Listed below are the longitudinal speed of sound, Young's modulus and lattice parameter a of 6 crystals of space group P4/nmm that contain molybdenum, as obtained from calculations at the MACE-MPA-0 level with MACE 0.3.16. The column for mean atomic mass is derived from the chemical formulae rather than from the calculations.

| crystal | mean atomic mass (u) | longitudinal speed of sound (km/s) | Young's modulus (GPa) | a (Å) |
|---|---|---|---|---|
| WMoSi4 | 65.4 | 8.1 | 461.82 | 3.21 |
| NbMoC | 67.0 | 7.3 | 338.61 | 3.19 |
| CrMoN | 54.0 | 6.9 | 242.32 | 2.99 |
| Ta4Co2WMo | 140.2 | 4.9 | 235.42 | 4.45 |
| MoSiAs | 66.3 | 6.5 | 215.53 | 3.48 |
| NbMo | 94.4 | 6.0 | 181.55 | 3.23 |

- On the whole, a higher longitudinal speed of sound is accompanied by a higher Young's modulus.
- One departure from the trend concerns MoSiAs and Ta4Co2WMo. With 6.5 km/s against 4.9 km/s, MoSiAs has the higher longitudinal speed of sound, but its Young's modulus (215.53 GPa) is lower than that of Ta4Co2WMo (235.42 GPa).
- Of all entries, WMoSi4 has the highest longitudinal speed of sound and Ta4Co2WMo the lowest longitudinal speed of sound, at 8.1 km/s and 4.9 km/s respectively.